**Lattice parameter c and lattice parameter b of crystals of space group Pm that contain molybdenum**

This section reports calculated lattice parameter c and lattice parameter b for 7 crystals of space group Pm that contain molybdenum. All values come from PBEsol calculations carried out in CP2K 2026.2.

| crystal | c (Å) | b (Å) |
|---|---|---|
| TiMoCN | 5.323 | 3.01 |
| Ni2IrMoSi4 | 6.335 | 2.88 |
| ZrMoO5 | 6.445 | 3.77 |
| Zr3VRuMoSi3 | 6.883 | 3.51 |
| Hf2WMoO10 | 7.410 | 3.74 |
| HfMoO5 | 7.421 | 3.73 |
| AlW2Mo3 | 7.670 | 4.42 |

Taken as a whole, the table suggests that a larger lattice parameter c usually accompanies a larger lattice parameter b. An exception is ZrMoO5 compared with HfMoO5: although the lattice parameter b of ZrMoO5 is larger (3.77 Å against 3.73 Å), its lattice parameter c is smaller (6.445 Å against 7.421 Å). In terms of lattice parameter c, AlW2Mo3 (7.670 Å) and TiMoCN (5.323 Å) mark the two ends of the range.